# Computed effective hole mass and band gap for crystals that contain silicon

The values in the table below are the effective hole mass and band gap of 6 crystals that contain silicon, calculated with WC using SIESTA. I should add that the structures used here had already been relaxed with PBEsol. The mean atomic mass follows from the formula of each crystal and is not one of the calculated results.

\begin{tabular}{lrrr}
\hline
crystal & hole mass (mₑ) & band gap (eV) & mean atomic mass (u) \\
\hline
Si3N4 (P6\_3/m) & 0.970 & 4.059 & 20.04 \\
Si4GeC5 (R3m) & 0.519 & 1.106 & 24.50 \\
ZrSiO4 (I4\_1/amd) & 2.268 & 4.568 & 30.55 \\
ZrSiC2 (P3m1) & 0.472 & 0.638 & 35.83 \\
Zr2HfSiO8 (I-4) & 2.041 & 4.087 & 43.08 \\
HfSiC2 (P3m1) & 0.732 & 0.947 & 57.65 \\
\hline
\end{tabular}

ZrSiO4 comes out with the largest band gap in the table (4.568 eV), and ZrSiC2 with the smallest band gap (0.638 eV). The effective hole mass follows the band gap fairly well, in the sense that crystals whose band gap is larger mostly have a larger effective hole mass too. Not every pair fits, though. Si4GeC5 has a band gap of 1.106 eV and HfSiC2 one of 0.947 eV, so Si4GeC5 is the one with the larger band gap, and still its effective hole mass of 0.519 mₑ is smaller than the 0.732 mₑ of HfSiC2.